Densities of states near the Fermi level for a set of crystals that contain silver

For 17 crystals that contain silver, the table gives densities of states near the Fermi level. The values come from rev-vdW-DF2 calculations that I run in VASP 6.6.1. Before these calculations, PBEsol serves to relax the crystal structures. The mean atomic mass is not a calculated result. It follows from the formula alone.

```
crystal     structure  DOS within 0.2 eV of the Fermi level (states/eV per atom)  mean atomic mass (u)
Li2AgGe       Heusler                                                       0.30                    49
MgCuAg           Imma                                                       0.39                    65
In3Ag3AuSb       Pmm2                                                       0.35                   123
Ga2Cu3Ag3       P-6m2                                                       0.30                    82
AlAg2BC2        P-6m2                                                       0.24                    46
Zn3Ga2Ag3       P-6m2                                                       0.24                    82
NiAg           P4/mmm                                                       1.20                    83
AgF         rock salt                                                       0.63                    63
InAgSn2         P-3m1                                                       0.40                   115
Ag3AuBi3Sb       Pmm2                                                       0.36                   159
Rb2AgPdF6       Fm-3m                                                       0.38                    50
Cs2AgPdF6       Fm-3m                                                       0.39                    59
Li3Ga2Ag3       P-6m2                                                       0.35                    60
AlCuAg           Imma                                                       0.26                    66
K2AgPdF6        Fm-3m                                                       0.37                    41
Na2AgPdF6       Fm-3m                                                       0.36                    37
CdCuAg           Imma                                                       0.34                    95
```

With one element going down a group (Na2AgPdF6 0.36 states/eV per atom, K2AgPdF6 0.37 states/eV per atom, Rb2AgPdF6 0.38 states/eV per atom, Cs2AgPdF6 0.39 states/eV per atom), the density of states near the Fermi level rises step by step. Between the density of states near the Fermi level and the mean atomic mass, this table shows no clear relation.